### The maximum shift of a host atom and outward shift of the neighbours of point defects in crystals that contain silicon

The table below holds the maximum shift of a host atom and outward shift of the neighbours of 15 point defects in crystals that contain silicon, obtained from r2SCAN calculations performed in the unnamed code.

| crystal | crystal structure | defect | max. shift of a host atom (Å) | mean outward shift of neighbours (Å) |
|---|---|---|---|---|
| Si5Ge3SnC3 | Cm | Si vacancy (site 1 of 5), cell of 23 atoms | 0.780 | 0.173 |
| Si2GeSnO8 | Cmmm | Si vacancy, cell of 23 atoms | 0.291 | 0.161 |
| SiO2 | P4_2/mnm | Si vacancy, cell of 23 atoms | 0.141 | 0.117 |
| Si3GeO8 | P1 | Ge-on-Si antisite (site 2 of 3), cell of 24 atoms | 0.484 | 0.089 |
| TaSi2C3 | P3m1 | Ta vacancy (site 1 of 2), cell of 47 atoms | 0.219 | 0.089 |
| YbSi | Cmcm | Yb vacancy, cell of 31 atoms | 0.096 | 0.025 |
| Ta2W3Si5Ge5 | Cm | Si vacancy (next to 1 Ge, 4 Si, 4 Ta and 1 W), cell of 44 atoms | 0.094 | 0.011 |
| W4Si7Ge | Amm2 | W vacancy (next to 3 Ge and 7 Si), cell of 35 atoms | 0.167 | -0.037 |
| MoSi2 | P6_222 | Si vacancy, cell of 26 atoms | 0.172 | -0.040 |
| TiFe4Si3 | P4/mmm | Si-on-Ti antisite, cell of 32 atoms | 0.050 | -0.050 |
| TiNbSi4 | Amm2 | Si vacancy (site 2 of 4), cell of 29 atoms | 0.270 | -0.056 |
| Pd5PtSi3 | Amm2 | Pd vacancy (site 1 of 3), cell of 35 atoms | 0.220 | -0.057 |
| Si4GeC3 | P-43m | Ge vacancy, cell of 63 atoms | 0.072 | -0.072 |
| Si3Ge | P3m1 | Si vacancy (next to 1 Ge and 3 Si), cell of 71 atoms | 0.247 | -0.109 |
| SiGe4Sn3 | Cm | Sn vacancy (site 2 of 3), cell of 31 atoms | 0.580 | -0.204 |

The maximum shift of a host atom varies without a discernible dependence on the outward shift of the neighbours. The largest outward shift of the neighbours belongs to the Si vacancy in Si5Ge3SnC3 (0.173 Å), the smallest to the Sn vacancy in SiGe4Sn3 (-0.204 Å). For the 3 crystals that contain oxygen, the outward shift of the neighbours averages 0.122 Å, compared with -0.027 Å for the rest.